Here I have collected density of states near the Fermi level and Fermi velocity for 6 crystals of two elements. All values were calculated with revPBE, using PySCF. Structural relaxation was done beforehand with r2SCAN.

```
crystal  structure  DOS within 0.2 eV of the Fermi level (states/eV per atom)  mean Fermi velocity (×10⁵ m/s)
TaSi2       I4/mmm                                                       0.28                           7.711
NbRh     NiAs type                                                       0.78                           4.282
V2H           C222                                                       0.67                           3.384
FeO      rock salt                                                       0.64                           3.129
V2O           C222                                                       0.87                           1.878
CoO      rock salt                                                       1.91                           0.990
```

Of all entries, CoO shows the highest density of states near the Fermi level (1.91 states/eV per atom) and TaSi2 the lowest (0.28 states/eV per atom). Crystals with a higher Fermi velocity tend to have a lower density of states near the Fermi level, though not in every case. Compare NbRh and FeO: Fermi velocity 4.282 ×10⁵ m/s and 3.129 ×10⁵ m/s, density of states near the Fermi level 0.78 states/eV per atom and 0.64 states/eV per atom. Here the crystal with the higher Fermi velocity has the higher density of states near the Fermi level, against the trend.